**Crystals that contain tin: volume per atom and density**

CHGNet 0.3.0+D3(BJ) calculations in the chgnet package supplied the volume per atom and density of the 12 crystals that contain tin in the following table. The mean atomic mass is not a calculated result. It follows directly from the chemical formula.

| crystal | volume per atom (Å³) | density (g/cm³) | mean atomic mass (u) |
|---|---|---|---|
| HfSn3Te8 (P-3m1) | 30.1 | 7.161 | 129.62 |
| HfSn3Se8 (P-3m1) | 24.7 | 6.543 | 97.20 |
| SnSe2 (P6_3mc) | 24.6 | 6.224 | 92.22 |
| Rb2SnBr6 (Fm-3m) | 33.8 | 4.201 | 85.45 |
| HfSnS4 (P-3m1) | 21.9 | 5.385 | 70.91 |
| HfSn3S8 (P-3m1) | 22.0 | 4.978 | 65.92 |
| SnS2 (P6_3mc) | 22.5 | 4.502 | 60.94 |
| Ba2TiSnO6 (Pmm2) | 13.8 | 6.474 | 53.72 |
| KLaSn2O6 (P4/mmm) | 13.6 | 6.229 | 51.14 |
| SnO2 (P6_3mc) | 13.3 | 6.277 | 50.24 |
| SnO2 (Pbcn) | 12.2 | 6.862 | 50.24 |
| GeSnO4 (Cmmm) | 11.0 | 6.449 | 42.56 |

Sorting the table by mean atomic mass shows the volume per atom increasing for the most part. An exception is HfSn3Se8: its mean atomic mass is higher than that of Rb2SnBr6 (97.20 u against 85.45 u), yet its volume per atom is smaller (24.7 Å³ against 33.8 Å³). A further exception is HfSnS4: its mean atomic mass of 70.91 u is higher than the 60.94 u of SnS2, yet its volume per atom of 21.9 Å³ is smaller than the 22.5 Å³ of SnS2. Each step down the group gives a higher value of volume per atom: HfSn3S8 22.0 Å³, HfSn3Se8 24.7 Å³, HfSn3Te8 30.1 Å³.